**Table of band gaps for crystals of three elements**

The band gaps of 11 crystals of three elements are tabulated below. I obtained them from calculations with r2SCAN, carried out in VASP. All structures used here had already been relaxed with rev-vdW-DF2. I derived the mean atomic mass from each formula. It is not an output of the calculations.

```
crystal	mean atomic mass (u)	band gap (eV)
MnGeCl6 (R3)	42.5	1.484
BaSnO2 (Pma2)	72.0	2.089
PtSO (P3m1)	81.0	0.766
SiTe3S (Cm)	88.6	0.000
WMo3Se8 (P-6m2)	92.0	0.966
Sn4Se3S (Pmm2)	93.0	0.401
Au2TeO3 (Pma2)	94.9	0.953
CdSnSe2 (P4mm)	97.3	0.000
MoTeSe (P-3m1)	100.8	0.568
Sn2TeSe (P4mm)	111.0	0.000
Hf5Te4Se6 (P3m1)	125.1	0.000
```

- The data show an inverse link between band gap and mean atomic mass, although some crystals may not follow it.
- Not every crystal fits. Compared with SiTe3S, MoTeSe has a larger band gap (0.568 eV versus 0.000 eV) but a higher mean atomic mass (100.8 u versus 88.6 u).
- Mean band gap: 1.269 eV for the 3 crystals that contain oxygen, 0.427 eV for the others.